# A table of crystals that contain phosphorus: effective electron mass and mean nearest-neighbour distance

For each of 14 crystals that contain phosphorus, the table gives the effective electron mass and mean nearest-neighbour distance, computed with optB88-vdW using the CP2K code.

```
crystal,structure,electron mass (mₑ),mean nearest-neighbour distance (Å)
ScPS4,I-4,2.39,2.15
AlPS4,I-4,0.78,2.11
SnPO3,C2/m,0.53,1.71
Al6SbP5,P3m1,0.37,2.41
InPS4,I-4,0.35,2.14
Cu3P,ReO3 type,0.31,2.21
GaAlP2,P-4m2,0.19,2.38
Al8AsP7,R3,0.15,2.34
AlGa4P5,I-4m2,0.13,2.39
Al3GaAs2P2,P3m1,0.12,2.42
Al6Sb3As2P,Cm,0.11,2.50
AlGa4P5,R3m,0.11,2.39
Al6GaAs6P,R3m,0.11,2.46
Al3In2As3P2,R3m,0.07,2.48
```

ScPS4 has the largest effective electron mass in the table, 2.39 mₑ, and Al3In2As3P2 the smallest effective electron mass, 0.07 mₑ. A larger mean nearest-neighbour distance tends to go with a smaller effective electron mass in this table.

The comparison of Al6SbP5 with Al8AsP7 goes against the trend. With 2.41 Å to 2.34 Å, Al6SbP5 has the larger mean nearest-neighbour distance, but with 0.37 mₑ to 0.15 mₑ, its effective electron mass is the larger of the two. A similar mean nearest-neighbour distance need not mean a similar effective electron mass. ScPS4 and InPS4 are all but level on mean nearest-neighbour distance, at 2.15 Å and 2.14 Å, but their effective electron mass comes to 2.39 mₑ and 0.35 mₑ respectively. It is worth remembering that such calculations say nothing about whether every one of these crystals can be synthesised. Some are known only as predictions.